# Table of heat capacity at 300 K, density and transverse speed of sound for crystals of three elements

Calculated heat capacity at 300 K, density and transverse speed of sound of 10 crystals of three elements (PET-OMAD-S, UPET 0.3.1).

```
crystal      structure  isobaric heat capacity at 300 K (J/(K·mol of atoms))  density (g/cm³)  transverse speed of sound (km/s)
HfTa3C4         P4/mmm                                                  18.6            14.24                             3.370
YNiBi     half-Heusler                                                  24.5             9.07                             2.424
BaAgBi        P6_3/mmc                                                  25.6             7.84                             1.698
VAlFe2         Heusler                                                  21.7             7.02                             4.297
ZnCdO2             R3m                                                  20.9             6.30                             2.010
Y3Mg2Tl          P-3m1                                                  24.5             5.49                             1.918
Ga2BAs3           P3m1                                                  22.1             5.31                             2.945
Sc2ZrB6           R-3m                                                  16.4             4.58                             6.459
NaSrP            P-62m                                                  24.2             3.17                             2.992
Mg8Si3Ge         Pm-3m                                                  23.1             2.30                             4.170
```

The transverse speed of sound is highest for Sc2ZrB6 (6.459 km/s) and lowest for BaAgBi (1.698 km/s). In most cases a crystal with a higher heat capacity at 300 K has a lower transverse speed of sound. Compared with ZnCdO2, NaSrP has the higher heat capacity at 300 K (24.2 J/(K·mol of atoms) against 20.9 J/(K·mol of atoms)), yet its transverse speed of sound of 2.992 km/s is higher than the 2.010 km/s of ZnCdO2.